**Density of states near the Fermi level, change in volume per atom and distance to the site's neighbours across point defects in crystals that contain nitrogen**

This entry covers 10 point defects in crystals that contain nitrogen. Their density of states near the Fermi level, change in volume per atom and distance to the site's neighbours come from PBEsol calculations run in the unnamed code.

| crystal | crystal structure | defect | DOS within 0.4 eV of the Fermi level (states/eV per atom) | change in volume (%) | mean distance to neighbours (Å) |
|---|---|---|---|---|---|
| TiN | rock salt | Gd-doped, cell of 32 atoms | 0.39 | 3.500 | 2.24 |
| VMoN2 | P-6m2 | Sb-doped, cell of 36 atoms | 0.48 | 3.426 | 2.25 |
| NbN | WC type | Lu-doped, cell of 36 atoms | 0.27 | 0.864 | 2.29 |
| Hf2TiN3 | P2_1/m | 25% Zr | 0.35 | 0.516 | 2.26 |
| Hf3TiN4 | C2/m | C-doped, cell of 48 atoms | 0.35 | 0.302 | 2.19 |
| ZrTiN2 | C2 | W-doped, cell of 32 atoms | 0.39 | 0.209 | 2.17 |
| MoN | P6_3/mmc | 6.25% Zn | 0.37 | 0.126 | 2.24 |
| Al3AsN2 | I-4m2 | 11.1% Se, −0.75% biaxial strain in the (001) plane | 0.14 | 0.043 | 2.40 |
| ZrN | rock salt | 12.5% Li | 0.26 | −1.639 | 2.29 |
| Ga2In2AsN3 | R3m | Mg-doped, cell of 32 atoms | 0.07 | −1.700 | 2.10 |

Crystals with a larger change in volume per atom mostly have a higher density of states near the Fermi level as well. Lu-doped NbN does not fit this tendency. Its change in volume per atom is larger than that of W-doped ZrTiN2 (0.864 % against 0.209 %), yet its density of states near the Fermi level is lower (0.27 states/eV per atom against 0.39 states/eV per atom). Of all the crystals listed, Gd-doped TiN comes out with the largest change in volume per atom (3.500 %), while Mg-doped Ga2In2AsN3 has the smallest (−1.700 %).